All values below come from revPBE calculations in GPAW 26.7.0 and give the density of states near the Fermi level, degree of spin polarisation near the Fermi level and maximum atomic spin moment of 7 crystals of space group Cmmm. Structure relaxation precedes these calculations and uses PBEsol.

```
crystal   DOS within 0.2 eV of the Fermi level (states/eV per atom)  degree of spin polarisation (%)  max. spin moment of an atom (μB)
MnCrO4                                                          0.3                             72.9                             2.442
NbVO4                                                           0.5                             82.9                             1.492
NbRuO4                                                          0.7                             22.1                             0.293
Fe3Co2Ni                                                        0.9                             70.0                             2.698
Co2NiPt3                                                        1.1                             57.3                             1.886
AgRu                                                            1.2                              6.7                             0.689
IrRu                                                            1.5                             23.8                             0.663
```

The degree of spin polarisation near the Fermi level ranges from 6.7 % for AgRu to 82.9 % for NbVO4. A higher degree of spin polarisation near the Fermi level mostly comes with a lower density of states near the Fermi level.

Exceptions exist, among them Co2NiPt3 and NbRuO4. The degree of spin polarisation near the Fermi level of Co2NiPt3 is higher (57.3 % versus 22.1 %), while its density of states near the Fermi level is higher (1.1 states/eV per atom versus 0.7 states/eV per atom). The 3 crystals that contain ruthenium have a mean degree of spin polarisation near the Fermi level of 17.5 %, the rest 70.8 %.